# Band gap, electron affinity, mean nearest-neighbour distance and ionisation energy of single layers that contain chlorine

The table lists band gap, electron affinity, mean nearest-neighbour distance and ionisation energy for 6 single layers that contain chlorine, all computed with LAK in VASP 6.6.1.

\begin{tabular}{lrrrr}
\hline
crystal & band gap (eV) & electron affinity (eV) & mean nearest-neighbour distance (Å) & ionisation energy (eV) \\
\hline
CoCl2 & 1.780 & 5.303 & 2.47 & 7.08 \\
ZnCl2 & 5.538 & 2.854 & 2.48 & 8.39 \\
MgCl2 & 7.287 & 1.516 & 2.50 & 8.80 \\
LiBiCl4 & 3.381 & 4.559 & 2.66 & 7.94 \\
AgBiCl4 & 2.238 & 4.652 & 2.74 & 6.89 \\
BiCl3 & 3.934 & 4.296 & 2.75 & 8.23 \\
\hline
\end{tabular}

The largest band gap belongs to MgCl2 (7.287 eV) and the smallest to CoCl2 (1.780 eV). Sorted by the band gap, the crystals come out in exactly the reverse order of sorting by the electron affinity, with no exceptions.